### Crystals that contain erbium: volume per atom, net spin moment per atom outside the frozen 4f shells and formation energy

This brief collects calculated values of volume per atom, net spin moment per atom outside the frozen 4f shells and formation energy for 9 crystals that contain erbium. All calculations were done with PBE+U in VASP.

| crystal | volume per atom (Å³) | net moment per atom, without frozen 4f (μB) | formation energy (eV/atom) |
|---|---|---|---|
| GdErV2Mn2 (C2/m) | 18.2 | 1.1 | 0.150 |
| EuEr4Zn15 (R-3m) | 19.4 | 0.4 | −0.209 |
| Eu3Er2Ga3 (P6_3/mcm) | 29.3 | 3.0 | −0.352 |
| GdErAg2Bi (P4_2/mnm) | 25.3 | 1.4 | −0.399 |
| Li20Gd2ErAs6 (Fm-3m) | 18.6 | 0.0 | −0.410 |
| GdEr4Al15 (R-3m) | 19.2 | 0.4 | −0.417 |
| SrErMn4O7 (Cmc2_1) | 14.9 | 0.0 | −2.477 |
| BaErMn4O7 (P1) | 14.6 | 0.1 | −2.518 |
| Eu2ErTaO6 (Fm-3m) | 14.7 | 1.4 | −3.543 |

Among these crystals, GdErV2Mn2 has the highest formation energy (0.150 eV/atom) and Eu2ErTaO6 the lowest (−3.543 eV/atom). In most cases, a crystal whose formation energy is higher also has a larger volume per atom. Compare GdErV2Mn2 with GdErAg2Bi: the formation energy is 0.150 eV/atom for GdErV2Mn2 and −0.399 eV/atom for GdErAg2Bi, so GdErV2Mn2 has the higher formation energy. Its volume per atom, however, is smaller, 18.2 Å³ against 25.3 Å³. The mean formation energy is −2.846 eV/atom among the 3 crystals that contain oxygen and −0.273 eV/atom among those that do not.